**Crystals of space group R-3c: calculated elastic constant C11, entropy at 298 K and Poisson's ratio**

The elastic constant C11, entropy at 298 K and Poisson's ratio reported here for 8 crystals of space group R-3c are calculated values. I obtained them with PET-OMAD-S, as implemented in UPET 0.3.1, and list them in the table.

\begin{tabular}{lrrr}
\hline
crystal & C11 (GPa) & entropy at 298 K (J/(K·mol of atoms)) & Poisson's ratio \\
\hline
In2Se3 & 97.44 & 41.56 & 0.38 \\
In2S3 & 121.09 & 32.76 & 0.36 \\
In2O3 & 275.49 & 21.16 & 0.33 \\
CdCO3 & 185.97 & 19.59 & 0.34 \\
Ti2O3 & 301.49 & 18.27 & 0.39 \\
Ga2O3 & 373.52 & 17.00 & 0.31 \\
ScBO3 & 328.04 & 14.13 & 0.30 \\
AlH3 & 73.05 & 8.23 & 0.22 \\
\hline
\end{tabular}

- The Poisson's ratio and the entropy at 298 K broadly go together in this table. A higher Poisson's ratio usually comes with a higher entropy at 298 K.
- The trend breaks down for Ti2O3 relative to In2S3. Its Poisson's ratio is higher, at 0.39 against 0.36, but its entropy at 298 K is lower, at 18.27 J/(K·mol of atoms) against 32.76 J/(K·mol of atoms).
- The Poisson's ratio ranges from 0.22 for AlH3 to 0.39 for Ti2O3.
- The series In2O3 0.33, In2S3 0.36, In2Se3 0.38 differs only in one element, taken down a group, and the Poisson's ratio rises monotonically along it.